## Films with (110) faces that contain selenium: calculated mean nearest-neighbour distance and surface energy

The mean nearest-neighbour distance and surface energy of 14 films with (110) faces that contain selenium were obtained from PET-MAD-S 1.6 calculations performed with UPET 0.3.1 and are collected in the table.

```
crystal	crystal structure	film	mean nearest-neighbour distance (Å)	surface energy (J/m²)
MgSe(110)	rock salt	5.8 Å	2.680	1.0
CaSe(110)	rock salt	10.4 Å	2.901	0.9
CdSe(110)	rock salt	6.0 Å	2.781	0.7
BeSe(110)	zinc blende	10.9 Å	2.195	0.6
SiSe2(110)	I-42d	8.5 Å	2.210	0.5
PbSe(110)	rock salt	11.0 Å	2.966	0.5
GaCuSe2(110)	I-42d	7.9 Å	2.362	0.4
InCuSe2(110)	I-42d	10.2 Å	2.430	0.4
SnSeS(110)	Imma	8.1 Å	2.561	0.4
Cd2SeS(110)	P4/mmm	11.1 Å	2.711	0.3
Na2Se3(110)	Cmc2_1	5.8 Å	2.599	0.2
Pb2SeS(110)	P4/mmm	12.0 Å	2.771	0.2
Hg2TeSe(110)	Pmc2_1	7.8 Å	2.662	0.2
SnPb4Se5(110)	I4/mmm	6.1 Å	2.767	0.1
```

For the crystals listed, the mean nearest-neighbour distance does not follow the surface energy in any evident way. The mean surface energy is 0.3 J/m² for the 3 crystals that contain lead and 0.5 J/m² for those that do not. Among the crystals listed, the surface energy is highest for MgSe(110), at 1.0 J/m², and lowest for SnPb4Se5(110), at 0.1 J/m².